The 8 crystals of space group P4/mmm that contain chlorine in the table below were treated with PET-MAD-S 1.6 in UPET 0.3.1, and their calculated minimum optical phonon frequency, density and volume per atom are listed.

\begin{tabular}{lrrr}
\hline
crystal & min. optical phonon at Γ (cm⁻¹) & density (g/cm³) & volume per atom (Å³) \\
\hline
Cu4BN2Cl & 33 & 5.7 & 12.05 \\
Tl2GeSnCl6 & -135 & 4.4 & 30.61 \\
Cs2AuAsCl6 & -116 & 4.3 & 28.96 \\
CsRbPb2Cl6 & -33 & 3.9 & 36.30 \\
Cs3Na2Cl5 & -76 & 3.5 & 29.69 \\
NaBr2Cl & 23 & 2.8 & 32.65 \\
RbBr2Cl & -26 & 2.7 & 43.21 \\
KBr2Cl & -29 & 2.5 & 39.68 \\
\hline
\end{tabular}

Cu4BN2Cl shows the highest minimum optical phonon frequency (33 cm⁻¹) and Tl2GeSnCl6 the lowest (-135 cm⁻¹). The density gives no useful indication of the minimum optical phonon frequency for the crystals listed here. Negative entries in the table denote imaginary phonon frequencies, which indicate that the structure is not stable in this form.